Formation energy, elastic constant C12 and elastic constant C13 for a set of crystals of space group P3m1

Below are formation energy, elastic constant C12 and elastic constant C13 of 7 crystals of space group P3m1. They come from r2SCAN calculations run in the unnamed plane-wave code.

```
crystal     formation energy (eV/atom)  C12 (GPa)  C13 (GPa)
YAlInN3                          -0.92        150       95.1
TaWC                             -0.40        148      194.5
AlCuAg2                           0.00         96       78.7
Al2CuRh                          -0.23         95       92.7
SiSnC2                            0.34         92       58.3
Hg3TeS2                          -0.18         39       35.7
CdHg2Te2Se                       -0.35         35       29.2
```

The elastic constant C13 ranges from 29.2 GPa for CdHg2Te2Se to 194.5 GPa for TaWC. As a tendency, a higher elastic constant C12 goes with a higher elastic constant C13. One exception involves YAlInN3 and TaWC. Of the two, YAlInN3 has the higher elastic constant C12, 150 GPa to 148 GPa. Its elastic constant C13, at 95.1 GPa, is lower than the 194.5 GPa of TaWC. Consider YAlInN3 and TaWC. Their elastic constant C12 is almost equal, at 150 GPa and 148 GPa. Their elastic constant C13 is not, at 95.1 GPa and 194.5 GPa.